**Computed lattice parameter a, density and band gap across crystals of space group F-43m that contain niobium**

Calculations with PBE in SIESTA gave the lattice parameter a, density and band gap shown here. The set covers 7 crystals of space group F-43m that contain niobium. Volumes from PBE are usually slightly too large. So the densities are usually slightly too low.

```
crystal,a (Å),density (g/cm³),band gap (eV)
CaTaNbO6,7.928,5.46,1.6
BaNbCrPbO6,8.054,7.44,0.9
SrNbCrPbO6,7.971,7.03,0.8
CaNbCrPbO6,7.923,6.52,0.7
ZrHfNb4,7.851,8.80,0.0
NbNiWMo,6.263,11.67,0.0
TaNb2W,6.548,13.03,0.0
```

A larger lattice parameter a usually goes with a larger band gap in this table. The trend fails for BaNbCrPbO6 against CaTaNbO6. Lattice parameter a: 8.054 Å and 7.928 Å. Band gap: 0.9 eV and 1.6 eV. The band gap of BaNbCrPbO6 is smaller despite the larger lattice parameter a. Lattice parameter a: 7.928 Å for CaTaNbO6, 7.971 Å for SrNbCrPbO6. Band gap: 1.6 eV and 0.8 eV. Close in the first, clearly apart in the second.